# The outward shift of the neighbours and maximum shift of a host atom of indium vacancies from calculation

Collected below are the outward shift of the neighbours and maximum shift of a host atom of 13 indium vacancies, obtained from PBEsol calculations carried out with GPAW.

```
crystal,crystal structure,defect,mean outward shift of neighbours (Å),max. shift of a host atom (Å)
InP,rock salt,"In vacancy, cell of 31 atoms",0.140,0.140
GaIn2Te3,P-3m1,"In vacancy, cell of 23 atoms",0.029,0.129
VInC2,R3m,"In vacancy, cell of 27 atoms",0.016,0.257
In2TeSe,R-3m,"In vacancy, cell of 27 atoms",0.007,0.139
AlIn3P4,P-43m,"In vacancy, cell of 31 atoms",-0.255,0.281
Zn2In2S5,–,"In vacancy (4-fold site), sheet, cell of 35 atoms",-0.292,0.453
AlIn2P3,P3m1,"In vacancy (site 2 of 2), cell of 23 atoms",-0.297,0.309
In3As2P,P3m1,"In vacancy (next to 3 As and 1 P), cell of 23 atoms",-0.328,0.341
AlInAs2,R3m,"In vacancy (site 1 of 2), cell of 31 atoms",-0.338,0.407
AlGaIn2As4,R3m,"In vacancy (site 2 of 2), cell of 31 atoms",-0.344,0.404
GaIn2Se4,–,"In vacancy (4-fold site), sheet, cell of 27 atoms",-0.425,0.681
In4SbAsP2,P-4m2,"In vacancy (next to 2 P and 2 Sb), −0.75% biaxial strain in the (001) plane, cell of 31 atoms",-0.458,0.630
Al2GaIn3Sb6,P3m1,"In vacancy (site 1 of 3), cell of 35 atoms",-0.516,0.526
```

At the upper end of the outward shift of the neighbours values stands the In vacancy in InP with 0.140 Å. The lower end is held by the In vacancy in Al2GaIn3Sb6, with −0.516 Å. A larger outward shift of the neighbours generally goes along with a smaller maximum shift of a host atom in this table. A comparison of the In vacancy in Zn2In2S5 with the In vacancy in In3As2P runs the other way. With −0.292 Å against −0.328 Å, the outward shift of the neighbours of the In vacancy in Zn2In2S5 is larger, while its maximum shift of a host atom, 0.453 Å against 0.341 Å, is larger. In the case of the In vacancy in GaIn2Se4 and the In vacancy in Al2GaIn3Sb6, the trend fails as well. With −0.425 Å, the outward shift of the neighbours of the In vacancy in GaIn2Se4 is larger than that of the In vacancy in Al2GaIn3Sb6 (−0.516 Å), whereas the maximum shift of a host atom of the In vacancy in GaIn2Se4, at 0.681 Å, is larger than the 0.526 Å of the In vacancy in Al2GaIn3Sb6. The 4 crystals that contain arsenic have a mean outward shift of the neighbours of −0.367 Å, compared with −0.177 Å for the rest.